### Crystals of space group P2/m that contain silver: lattice parameter b, formation energy and mean nearest-neighbour distance

This file holds lattice parameter b, formation energy and mean nearest-neighbour distance for 7 crystals of space group P2/m that contain silver. The values come from PBEsol calculations run in the unnamed code. The mean atomic mass is given by the formula of each crystal. It is not a result of the calculations.

| crystal | b (Å) | formation energy (eV/atom) | mean atomic mass (u) | mean nearest-neighbour distance (Å) |
|---|---|---|---|---|
| TiNb5Co8Ag2 | 4.252 | -0.07 | 75 | 2.4801 |
| Ti2NbCo4Ag | 4.194 | -0.20 | 67 | 2.4589 |
| In2Ag9Bi | 4.156 | -0.02 | 117 | 2.9066 |
| GaIn2Ag9 | 4.152 | -0.05 | 106 | 2.8405 |
| In2Ag9Sb | 4.144 | -0.03 | 110 | 2.9157 |
| Ni2CuAgSn4 | 4.020 | -0.16 | 95 | 2.5748 |
| Al5Ag | 2.894 | -0.01 | 40 | 2.7857 |

Crystals with a higher mean atomic mass mostly have a larger mean nearest-neighbour distance as well. There are exceptions. TiNb5Co8Ag2 is an exception. Its mean atomic mass is higher than that of Al5Ag (75 u against 40 u). Yet its mean nearest-neighbour distance is smaller: 2.4801 Å against 2.7857 Å.